We calculated the formation energy and elastic constant C33 of 14 crystals that contain indium with LDA, using SIESTA 5.4.2, and list them in the following table. Mean atomic masses follow directly from the formulas and are not calculation results.

```
crystal            mean atomic mass (u)  formation energy (eV/atom)  C33 (GPa)
YSc2InN4 (P4/mmm)                  43.7                     -1.8393      373.5
In2CN (R-3m)                       63.9                      0.6711      271.5
InAuO2 (R-3m)                      85.9                     -1.2057      367.4
Ga2InAs2P (P3m1)                   72.5                     -0.2617      144.6
Ga3InSe4 (P3m1)                    80.0                     -0.5362       44.9
LiInSe2 (P3m1)                     69.9                     -0.8033       53.9
InTe (P6_3/mmc)                   121.2                     -0.1691       43.2
ScInN2 (P4/mmm)                    46.9                     -1.3088      321.0
YInN2 (P4/mmm)                     57.9                     -1.2260      317.8
GaInN2 (P-4m2)                     53.1                     -0.6136      218.0
InAs (wurtzite)                    94.9                     -0.2233      116.0
InAgO (P4/mmm)                     79.6                     -0.3890      189.3
InAgSe2 (I-42d)                    95.2                     -0.3293       73.0
YSc2InN4 (I-4m2)                   43.7                     -1.8600      367.3
```

The highest elastic constant C33 in the table belongs to YSc2InN4 (P4/mmm) (373.5 GPa), the lowest elastic constant C33 to InTe (43.2 GPa). Across the table, a higher mean atomic mass generally occurs with a lower elastic constant C33. Exceptions exist. One is InAuO2, whose mean atomic mass of 85.9 u is higher than the 53.1 u of GaInN2, while its elastic constant C33 of 367.4 GPa is higher than the 218.0 GPa of GaInN2. Ga3InSe4 and InAgO have nearly the same mean atomic mass, 80.0 u and 79.6 u, but their elastic constant C33 differs clearly, 44.9 GPa against 189.3 GPa.